**Computed elastic constant C44, Young's modulus, elastic constant C12 and elastic constant C11 for crystals with the half-Heusler structure that contain antimony**

The following table gives elastic constant C44, Young's modulus, elastic constant C12 and elastic constant C11 for 8 crystals with the half-Heusler structure that contain antimony. The values were obtained from r2SCAN calculations performed with GPAW.

| crystal | C44 (GPa) | Young's modulus (GPa) | C12 (GPa) | C11 (GPa) |
|---|---|---|---|---|
| LuNiSb | 62 | 170 | 53 | 212.91 |
| ScPtSb | 67 | 153 | 89 | 187.48 |
| ScNiSb | 71 | 183 | 60 | 218.53 |
| TaFeSb | 83 | 250 | 104 | 354.93 |
| YPdSb | 50 | 122 | 67 | 153.67 |
| LiMgSb | 34 | 53 | 37 | 55.88 |
| LiZnSb | 37 | 77 | 31 | 80.17 |
| ScPdSb | 60 | 131 | 82 | 160.00 |

Ordering the entries by elastic constant C11 reproduces their order by Young's modulus exactly.